### Calculated outward shift of the neighbours and maximum shift of a host atom for point defects in crystals that contain silicon

For 17 point defects in crystals that contain silicon, the table reports the outward shift of the neighbours and maximum shift of a host atom, computed at the PBEsol level in the unnamed plane-wave code.

```
crystal         crystal structure                                                                                                 defect  mean outward shift of neighbours (Å)  max. shift of a host atom (Å)
SiGeSn2                      P3m1                                                   Si vacancy (next to 1 Ge and 3 Sn), cell of 31 atoms                                 -0.42                           0.83
Si3Ge6SnPb2                  P31m                                                                           Pb vacancy, cell of 35 atoms                                 -0.66                           0.79
Sr3TaGa3Si2O14               P321                                                                    Ta-on-Ga antisite, cell of 46 atoms                                  0.06                           0.40
Si6Ge3Sn                      R3m                                                             Si vacancy (site 4 of 6), cell of 29 atoms                                 -0.28                           0.36
NiRuSiGe                     P2_1                                                                    Si-on-Ru antisite, cell of 32 atoms                                  0.00                           0.30
HfSiO4                     I4_1/a                                                                    Hf-on-Si antisite, cell of 24 atoms                                  0.26                           0.27
TiPtSi                       Pnma                                                                    Pt-on-Si antisite, cell of 24 atoms                                  0.03                           0.21
TiSiC2                        R3m            C vacancy (next to 3 Si and 1 Ti), −1% biaxial strain in the (0001) plane, cell of 63 atoms                                  0.03                           0.20
W4Si5Ge3                     Amm2                                              Si vacancy (next to 1 Ge, 4 Si and 5 W), cell of 23 atoms                                 -0.04                           0.19
ThSiS                      I4/mmm                                                                           Th vacancy, cell of 29 atoms                                  0.04                           0.11
Ta6AlSiC4                   P-6m2                                                             Ta vacancy (site 2 of 3), cell of 47 atoms                                  0.00                           0.11
ZnSiN2                        R3m                                                                           Zn vacancy, cell of 27 atoms                                 -0.03                           0.10
Ni3IrSi4                       Pm                                                      Ir-on-Ni antisite (site 2 of 3), cell of 32 atoms                                  0.04                           0.07
Ru4Si3Ge                       R3                                                                    Ge-on-Si antisite, cell of 32 atoms                                  0.02                           0.05
Si4GeC                       P3m1                                                                    Si-on-Ge antisite, cell of 24 atoms                                 -0.03                           0.04
TiNbSi4                      Amm2                                                                    Nb-on-Ti antisite, cell of 30 atoms                                  0.03                           0.04
SiGe5                        Imm2  Si-on-Ge antisite (next to 2 Ge and 2 Si), −0.75% biaxial strain in the (001) plane, cell of 54 atoms                                 -0.04                           0.04
```

The 3 crystals that contain tin have a mean maximum shift of a host atom of 0.66 Å, compared with 0.15 Å for the others. In this table, the outward shift of the neighbours and the maximum shift of a host atom show no clear relation.